Calculated mean nearest-neighbour distance and maximum atomic spin moment of crystals of space group Pmm2

We calculate the mean nearest-neighbour distance and maximum atomic spin moment of 8 crystals of space group Pmm2 with rev-vdW-DF2, using VASP, and collect the values in the table below. The mean atomic mass in the table is not a result of the calculations but follows from the formula.

| crystal | mean nearest-neighbour distance (Å) | max. spin moment of an atom (μB) | mean atomic mass (u) |
|---|---|---|---|
| HfMnBr2O2 | 2.2555 | 4.35 | 71 |
| AlFeCl2O2 | 2.0410 | 3.40 | 31 |
| Cr2SbIBr2 | 2.5911 | 3.37 | 85 |
| Cr4S3Cl4O | 2.2952 | 2.99 | 38 |
| FePdAsCl | 2.4757 | 2.77 | 68 |
| CrCoS2Br2 | 2.3475 | 2.77 | 56 |
| FeSbSO2 | 2.0257 | 2.51 | 48 |
| FeNiAsCl | 2.3574 | 2.43 | 56 |

Crystals with a higher mean atomic mass tend to have a larger mean nearest-neighbour distance as well, though the relation is not strict. HfMnBr2O2 and FeNiAsCl go against this tendency: HfMnBr2O2 has the higher mean atomic mass (71 u against 56 u), yet its mean nearest-neighbour distance is smaller (2.2555 Å against 2.3574 Å).